Computed mean nearest-neighbour distance, density and density of states near the Fermi level for crystals that contain molybdenum

For 12 crystals that contain molybdenum I have computed the mean nearest-neighbour distance, density and density of states near the Fermi level with PBEsol, using SIESTA 5.4.2. The results are collected in the table below. The column of mean atomic masses stands apart from the others: its values follow from the composition alone.

| crystal | structure | mean nearest-neighbour distance (Å) | density (g/cm³) | mean atomic mass (u) | DOS within 0.2 eV of the Fermi level (states/eV per atom) |
|---|---|---|---|---|---|
| W4Mo | R-3m | 2.73 | 17.6 | 166.26 | 0.486 |
| TaWMo | Fmm2 | 2.72 | 15.7 | 153.58 | 0.473 |
| Nb2W2Mo | C2/m | 2.72 | 13.2 | 129.89 | 0.512 |
| TaNbMo2 | Heusler | 2.77 | 11.8 | 116.44 | 0.584 |
| TaMo3C4 | Pm-3m | 2.18 | 10.3 | 64.61 | 0.534 |
| NbMo2CN2 | P3m1 | 2.17 | 8.7 | 54.14 | 0.318 |
| Mo4Se3 | R-3m | 2.53 | 8.6 | 88.67 | 0.590 |
| Ti3Cu5Mo2 | P3m1 | 2.61 | 7.9 | 65.32 | 0.955 |
| ScGa2Mo | Pmm2 | 2.77 | 6.9 | 70.09 | 0.694 |
| Al5CuWMo | P4/mmm | 2.66 | 6.9 | 59.78 | 0.118 |
| VAlMo | I4mm | 2.62 | 6.6 | 57.96 | 0.657 |
| HfMoS4 | Cmmm | 2.40 | 5.6 | 67.11 | 0.715 |

Looking down the table, I see that the crystals with a higher density mostly show a higher mean atomic mass too. Consider NbMo2CN2 and HfMoS4. The density is 8.7 g/cm³ for NbMo2CN2 and 5.6 g/cm³ for HfMoS4, so NbMo2CN2 has the higher density. Its mean atomic mass, however, is lower: 54.14 u, as against 67.11 u.

The lower density of HfMoS4 compared with NbMo2CN2 comes entirely from the space its atoms occupy. Its volume per atom is 19.91 Å³, whereas that of NbMo2CN2 is 10.33 Å³, and this outweighs the heavier atoms of HfMoS4. Likewise, TaMo3C4 has a higher density than ScGa2Mo, at 10.3 g/cm³ against 6.9 g/cm³, while its mean atomic mass of 64.61 u is nonetheless lower than the value of 70.09 u for ScGa2Mo. I attribute the lower density of ScGa2Mo to the room its atoms take up alone: 16.82 Å³ per atom, against 10.42 Å³ in TaMo3C4. This outweighs the greater mean atomic mass of ScGa2Mo.